### Table of outward shift of the neighbours and density of states near the Fermi level for point defects in crystals that contain tin

I calculated outward shift of the neighbours and density of states near the Fermi level for 9 point defects in crystals that contain tin with r2SCAN, using the unnamed plane-wave code. The results are collected in the table below.

| crystal | crystal structure | defect | mean outward shift of neighbours (Å) | DOS within 0.4 eV of the Fermi level (states/eV per atom) |
|---|---|---|---|---|
| TaSn2 | I4/mcm | Sn-on-Ta antisite, cell of 24 atoms | 0.1 | 0.52 |
| AuPtSn8 | C222 | Au-on-Sn antisite (site 2 of 2), cell of 30 atoms | 0.0 | 0.39 |
| Pd5GeSn | P4/mmm | Sn vacancy, cell of 27 atoms | 0.0 | 0.36 |
| CuSn | NiAs type | Sn-on-Cu antisite, cell of 32 atoms | 0.2 | 0.35 |
| CuAu5Sn6 | P-3m1 | Sn vacancy (site 3 of 3), cell of 35 atoms | 0.0 | 0.34 |
| ScAgSn | P-62m | Sn vacancy (next to 6 Ag and 3 Sc), cell of 26 atoms | -0.3 | 0.33 |
| InAg6Sn | P4/mmm | In vacancy, cell of 31 atoms | 0.0 | 0.31 |
| Cu2AgSn | P2_1/m | Ag vacancy, cell of 31 atoms | -0.1 | 0.26 |
| Ge2Sn | P3m1 | Sn vacancy (site 2 of 2), cell of 23 atoms | -0.8 | 0.22 |

The largest value of density of states near the Fermi level in this set, 0.52 states/eV per atom, is that of the Sn-on-Ta antisite in TaSn2. The smallest, 0.22 states/eV per atom, is that of the Sn vacancy in Ge2Sn. As a rule, the density of states near the Fermi level is higher where the outward shift of the neighbours is larger, though not in every case. The Sn-on-Cu antisite in CuSn and the Au-on-Sn antisite in AuPtSn8 are an exception. The Sn-on-Cu antisite in CuSn has the larger outward shift of the neighbours (0.2 Å against 0.0 Å). Yet its density of states near the Fermi level is lower, at 0.35 states/eV per atom against 0.39 states/eV per atom.